# Computed defect formation energy, density of states near the Fermi level, outward shift of the neighbours and maximum shift of a host atom of point defects in crystals that contain hafnium

The table lists the defect formation energy, density of states near the Fermi level, outward shift of the neighbours and maximum shift of a host atom of 14 point defects in crystals that contain hafnium, which we calculate with PBEsol in VASP.

```
crystal      crystal structure                                                               defect  defect formation energy (eV)  DOS within 0.4 eV of the Fermi level (states/eV per atom)  mean outward shift of neighbours (Å)  max. shift of a host atom (Å)
Zr3Hf3Al2N2               Amm2                   Hf-on-Zr antisite (14-fold site), cell of 30 atoms                         0.046                                                      0.533                                -0.021                           0.02
Zr2Hf2CN3                P-3m1                                    N-on-C antisite, cell of 32 atoms                        -2.339                                                      0.262                                 0.001                           0.03
Hf2Ti2CN3               P4/mmm                                  Hf-on-Ti antisite, cell of 32 atoms                        -0.182                                                      0.342                                 0.029                           0.04
Hf2TiN3                 I4/mmm                  N vacancy (next to 5 Hf and 1 Ti), cell of 29 atoms                         3.680                                                      0.372                                 0.042                           0.07
Hf3TiC4                   Pmmm                           Hf vacancy (site 2 of 2), cell of 31 atoms                         9.497                                                      0.246                                 0.064                           0.09
HfTiSi4                   F222                                         Ti vacancy, cell of 35 atoms                         4.353                                                      0.380                                -0.009                           0.09
Hf2Nb2PC2N              I4/mmm                                          P vacancy, cell of 31 atoms                        -0.427                                                      0.382                                -0.089                           0.10
ZrHf3C2N2               I4/mmm                   Hf vacancy (next to 2 C and 4 N), cell of 31 atoms                         5.260                                                      0.185                                 0.102                           0.11
SrHfSb2                   R-3m                                         Hf vacancy, cell of 27 atoms                         3.245                                                      0.425                                -0.072                           0.12
HfTi3N4                 P4/mmm                           Ti vacancy (site 1 of 2), cell of 31 atoms                         3.284                                                      0.366                                 0.072                           0.12
HfTiN2                  P4/mmm  Ti vacancy, +2% biaxial strain in the (001) plane, cell of 31 atoms                         2.849                                                      0.393                                 0.115                           0.14
Hf4Al6AgAu                C2/m                 Al vacancy (next to 2 Ag and 4 Al), cell of 35 atoms                         2.514                                                      0.745                                -0.129                           0.17
Zr2HfAlC4                 Pmmm            C vacancy (next to 2 Al, 2 Hf and 2 Zr), cell of 31 atoms                        -1.238                                                      0.239                                 0.151                           0.22
Hf2TiNiSi8                  Pm                 Si vacancy (next to 2 Ni and 2 Si), cell of 23 atoms                         1.020                                                      0.387                                -0.234                           0.60
```

The density of states near the Fermi level is highest for the Al vacancy in Hf4Al6AgAu, at 0.745 states/eV per atom, and lowest for the Hf vacancy in ZrHf3C2N2, at 0.185 states/eV per atom. Sorting by density of states near the Fermi level, we find that the outward shift of the neighbours mostly falls as the density of states near the Fermi level rises. A comparison of the Ti vacancy in HfTiN2 and the N-on-C antisite in Zr2Hf2CN3 runs against this tendency. The Ti vacancy in HfTiN2 has the higher density of states near the Fermi level of the two (0.393 states/eV per atom against 0.262 states/eV per atom), while its outward shift of the neighbours (0.115 Å) is larger than that of the N-on-C antisite in Zr2Hf2CN3 (0.001 Å). A further exception appears for the Hf-on-Zr antisite in Zr3Hf3Al2N2 and the Si vacancy in Hf2TiNiSi8. Although the Hf-on-Zr antisite in Zr3Hf3Al2N2 has the higher density of states near the Fermi level, with 0.533 states/eV per atom against 0.387 states/eV per atom for the Si vacancy in Hf2TiNiSi8, the calculation gives the Hf-on-Zr antisite in Zr3Hf3Al2N2 an outward shift of the neighbours of -0.021 Å, which is larger than the -0.234 Å of the Si vacancy in Hf2TiNiSi8. The defects are neutral, and their energies refer to atoms exchanged with the pure elements.